# A table of effective hole mass, electronic permittivity, birefringence and effective electron mass for crystals of three elements

We calculated the effective hole mass, electronic permittivity, birefringence and effective electron mass of 6 crystals of three elements with PBEsol, using the unnamed code, and collected the results in the table.

```json
[
  {"crystal": "Rb2PtCl6 (Fm-3m)", "hole mass (mₑ)": 2.6, "electronic relative permittivity": 3.34, "birefringence, extraordinary less ordinary index": 0.0000, "electron mass (mₑ)": 0.7},
  {"crystal": "ScNbO4 (I4_1/a)", "hole mass (mₑ)": 1.7, "electronic relative permittivity": 5.73, "birefringence, extraordinary less ordinary index": -0.1338, "electron mass (mₑ)": 1.8},
  {"crystal": "ScAlO3 (R-3c)", "hole mass (mₑ)": 0.9, "electronic relative permittivity": 4.60, "birefringence, extraordinary less ordinary index": -0.0880, "electron mass (mₑ)": 2.1},
  {"crystal": "Al4AsP3 (R3m)", "hole mass (mₑ)": 0.3, "electronic relative permittivity": 8.58, "birefringence, extraordinary less ordinary index": 0.0010, "electron mass (mₑ)": 0.3},
  {"crystal": "Zn6Se5S (P31m)", "hole mass (mₑ)": 0.3, "electronic relative permittivity": 7.03, "birefringence, extraordinary less ordinary index": 0.0250, "electron mass (mₑ)": 0.1},
  {"crystal": "B4AsP3 (R3m)", "hole mass (mₑ)": 0.3, "electronic relative permittivity": 9.45, "birefringence, extraordinary less ordinary index": 0.0122, "electron mass (mₑ)": 0.3}
]
```

In most cases a crystal with a higher electronic permittivity than another has a smaller effective hole mass. One pair that goes against it is ScNbO4 (electronic permittivity 5.73, effective hole mass 1.7 mₑ) and ScAlO3 (electronic permittivity 4.60, effective hole mass 0.9 mₑ). ScNbO4 has the higher electronic permittivity, yet its effective hole mass is larger.